### Crystals that contain carbon: calculated mean nearest-neighbour distance and density of states near the Fermi level

The following values of mean nearest-neighbour distance and density of states near the Fermi level for 8 crystals that contain carbon are calculated, not measured. The calculations used rev-vdW-DF2 as implemented in VASP 6.6.1.

| crystal | structure | mean nearest-neighbour distance (Å) | DOS within 0.2 eV of the Fermi level (states/eV per atom) |
|---|---|---|---|
| GeAs2CS5 | P3m1 | 2.3952 | 0.45 |
| Si5SnC4 | R3m | 1.9177 | 0.20 |
| GeSnC2 | R3m | 2.0434 | 0.22 |
| Ti2Ge2SnC | P3m1 | 2.3268 | 0.57 |
| Zr4CN2 | I-4m2 | 2.2612 | 0.63 |
| Si3SnPbC3 | R3m | 2.0637 | 0.22 |
| SiC | WC type | 2.0944 | 0.29 |
| Al4GeC2 | R3m | 2.1349 | 0.27 |

Crystals with a higher density of states near the Fermi level generally have a larger mean nearest-neighbour distance as well, though not without exception. Zr4CN2 does not follow this pattern: its density of states near the Fermi level is higher than that of GeAs2CS5 (0.63 states/eV per atom against 0.45 states/eV per atom), yet its mean nearest-neighbour distance is smaller (2.2612 Å against 2.3952 Å). In terms of mean nearest-neighbour distance, GeAs2CS5 comes top with 2.3952 Å and Si5SnC4 bottom with 1.9177 Å.